A table of maximum atomic spin moment and band gap on the k-point mesh for crystals that contain platinum

Below you will find 7 crystals that contain platinum, together with their maximum atomic spin moment and band gap on the k-point mesh. These numbers were calculated using VASP and r2SCAN. Note for beginners: the structures were not relaxed with the same method. That step was done beforehand with PBE+U. A gap below 0.1 eV counts as zero. Bear in mind that the mean atomic mass needs no calculation of this kind, since it comes straight from the formula.

```
crystal      structure  mean atomic mass (u)  max. spin moment of an atom (μB)  gap on the k-point mesh (eV)
CrPtB2O6           R-3                    36                               3.0                           0.0
FePtBO4           Pnma                    47                               4.1                           0.8
Sr8VPt3O16         I-4                    57                               0.9                           0.2
Sr7NiPt2O12        R32                    57                               1.6                           2.1
La2MnPtO6       P2_1/c                    62                               4.4                           1.2
Rb3MnPtO4         Cmcm                    63                               3.6                           1.2
Ba3CoPtO6         C2/c                    69                               2.6                           1.9
```

Of the crystals in the table, Sr7NiPt2O12 has the largest band gap on the k-point mesh, at 2.1 eV, and CrPtB2O6 has the smallest, at 0.0 eV. There is a tendency here: the higher the mean atomic mass, the larger the band gap on the k-point mesh. It does not hold for every pair. Compare Rb3MnPtO4 with Sr7NiPt2O12. Although Rb3MnPtO4 has the higher mean atomic mass of the two (63 u and 57 u), its band gap on the k-point mesh of 1.2 eV is smaller than the 2.1 eV of Sr7NiPt2O12.